Crystals that contain titanium: longitudinal speed of sound and elastic constant C12

The table lists longitudinal speed of sound and elastic constant C12 for 10 crystals that contain titanium, all calculated with SevenNet-l3i5 in SevenNet 0.13.0.

```
crystal            structure  longitudinal speed of sound (km/s)  C12 (GPa)
Ti2NbCN2                I4mm                                8.68     211.08
TiCo4Mo                F-43m                                6.59     204.12
TiNiSi          half-Heusler                                7.09     155.30
Ca2TiRuO6             P4/mmm                                7.79     148.97
BaTiO3      cubic perovskite                                7.05     106.61
Hf2Ti6C5                R-3m                                6.32     106.23
TiZn3             Cu3Au type                                4.72      84.92
BaSrTiSnO6               I-4                                6.56      76.70
MgTiInC                P-6m2                                4.67      60.77
TiO2                  P6_222                                6.02      51.92
```

Looking down the longitudinal speed of sound column, the values run from 4.67 km/s for MgTiInC to 8.68 km/s for Ti2NbCN2. As a rule, though with exceptions, the elastic constant C12 is higher in crystals whose longitudinal speed of sound is higher. An exception is Ca2TiRuO6 against TiCo4Mo. Its longitudinal speed of sound is higher (7.79 km/s against 6.59 km/s), yet its elastic constant C12 is lower (148.97 GPa against 204.12 GPa). A pair worth recording: TiCo4Mo and BaSrTiSnO6, nearly matched in longitudinal speed of sound (6.59 km/s, 6.56 km/s) but clearly apart in elastic constant C12 (204.12 GPa, 76.70 GPa).